This table holds mean nearest-neighbour distance and surface energy for 13 films with (11-20) faces. The values come from MACE-MPA-0 calculations in MACE.

| crystal | crystal structure | film | mean nearest-neighbour distance (Å) | surface energy (J/m²) |
|---|---|---|---|---|
| AlAuSn2(11-20) | P-3m1 | 6.8 Å | 2.774 | 0.508 |
| Al4NiHg(11-20) | R-3m | 8.3 Å | 2.448 | 1.003 |
| TiV2C2(11-20) | R-3m | 10.3 Å | 2.014 | 2.905 |
| LiNbS2(11-20) | P6_3/mmc | 6.7 Å | 2.433 | 1.185 |
| LaAgO2(11-20) | R-3m | 5.8 Å | 2.132 | 0.768 |
| BaAgAs(11-20) | P6_3/mmc | 4.5 Å | 2.837 | 0.646 |
| AlAgO2(11-20) | P6_3/mmc | 4.3 Å | 1.886 | 1.187 |
| CuAuSn2(11-20) | P-6m2 | 4.3 Å | 2.642 | 0.574 |
| TiTaWC3(11-20) | P3m1 | 7.7 Å | 2.104 | 2.683 |
| In2SbP(11-20) | R-3m | 5.9 Å | 2.753 | 0.349 |
| CoPt(11-20) | WC type | 9.4 Å | 2.517 | 2.056 |
| CdGeN2(11-20) | P3m1 | 4.9 Å | 1.919 | 0.842 |
| AlP(11-20) | wurtzite | 9.7 Å | 2.334 | 0.791 |

TiV2C2(11-20) has the highest surface energy in the table (2.905 J/m²), and In2SbP(11-20) has the lowest (0.349 J/m²). As a rule, a higher surface energy goes with a smaller mean nearest-neighbour distance in this table. CoPt(11-20) runs against this: its surface energy is higher than that of LaAgO2(11-20) (2.056 J/m² against 0.768 J/m²), but its mean nearest-neighbour distance is larger (2.517 Å against 2.132 Å). LiNbS2(11-20) (1.185 J/m²) and AlAgO2(11-20) (1.187 J/m²) nearly match in surface energy. In mean nearest-neighbour distance they differ clearly, 2.433 Å against 1.886 Å.